Table of density of states near the Fermi level and volume per atom for crystals of space group P6_3mc

We calculated the density of states near the Fermi level and volume per atom of 9 crystals of space group P6_3mc with PBE, using VASP 6.6.1, and list them in the following table. The mean atomic mass was obtained from the formula of each crystal, not calculated.

| crystal | mean atomic mass (u) | DOS within 0.2 eV of the Fermi level (states/eV per atom) | volume per atom (Å³) |
|---|---|---|---|
| VSiC2 | 25.76 | 0.56 | 11.114 |
| TiCrAlC | 34.71 | 0.58 | 12.383 |
| NbSiC2 | 36.25 | 0.43 | 12.434 |
| VSbC2 | 49.18 | 0.59 | 14.147 |
| TaSiC2 | 58.26 | 0.35 | 12.460 |
| CaGe2 | 61.78 | 0.11 | 24.178 |
| TaC | 96.48 | 0.36 | 14.088 |
| Ge3Pb | 106.27 | 0.18 | 28.444 |
| YAuSn | 134.86 | 0.15 | 23.888 |

Values of density of states near the Fermi level range from 0.11 states/eV per atom for CaGe2 to 0.59 states/eV per atom for VSbC2. The mean atomic mass is usually lower where the density of states near the Fermi level is higher. The trend does not hold for VSbC2 and VSiC2, among others: VSbC2 has the higher density of states near the Fermi level of the two (0.59 states/eV per atom against 0.56 states/eV per atom) but a higher mean atomic mass (49.18 u against 25.76 u). Grouping the crystals by whether they contain carbon gives a mean density of states near the Fermi level of 0.48 states/eV per atom for the 6 that do and 0.15 states/eV per atom for the others. In the series VSiC2 0.56 states/eV per atom, NbSiC2 0.43 states/eV per atom, TaSiC2 0.35 states/eV per atom, one element moves down its group, and the density of states near the Fermi level decreases with every step.